Calculated values of maximum gap near the Fermi level and defect formation energy for phosphorus vacancies

The table below gives the maximum gap near the Fermi level and defect formation energy for 9 phosphorus vacancies. All values were obtained from PBE calculations carried out in VASP.

```
crystal     crystal structure                                                               defect  max. gap near the Fermi level (eV)  defect formation energy (eV)
MgMo2P2O10                 P1                            P vacancy (site 1 of 2), cell of 29 atoms                                 1.9                           1.8
MgGeP2                  I-42d                                          P vacancy, cell of 31 atoms                                 0.8                           2.1
In2AsP                    R3m  P vacancy, +3% biaxial strain in the (0001) plane, cell of 27 atoms                                 0.6                           2.3
GaInAsP                   R3m                                          P vacancy, cell of 27 atoms                                 0.7                           2.4
In4As3P                 P-43m                                          P vacancy, cell of 31 atoms                                 0.5                           2.5
AlIn2As2P                  Cm                                          P vacancy, cell of 35 atoms                                 0.6                           2.7
GaP               zinc blende                                          P vacancy, cell of 31 atoms                                 1.0                           3.5
Ca3PCl3                 Pm-3m                                          P vacancy, cell of 27 atoms                                 1.0                           4.3
AlP               zinc blende                                          P vacancy, cell of 31 atoms                                 1.5                           4.4
```

With a maximum gap near the Fermi level of 1.9 eV, the P vacancy in MgMo2P2O10 stands at the upper end of the range, while the P vacancy in In4As3P, at 0.5 eV, marks the lower end. Across the crystals listed, the defect formation energy gives no reliable indication of the maximum gap near the Fermi level. For the 4 crystals that contain indium, we obtain a mean maximum gap near the Fermi level of 0.6 eV, while the rest average 1.2 eV. The defects were treated as neutral, and their energies are referenced to atoms exchanged with the pure elements.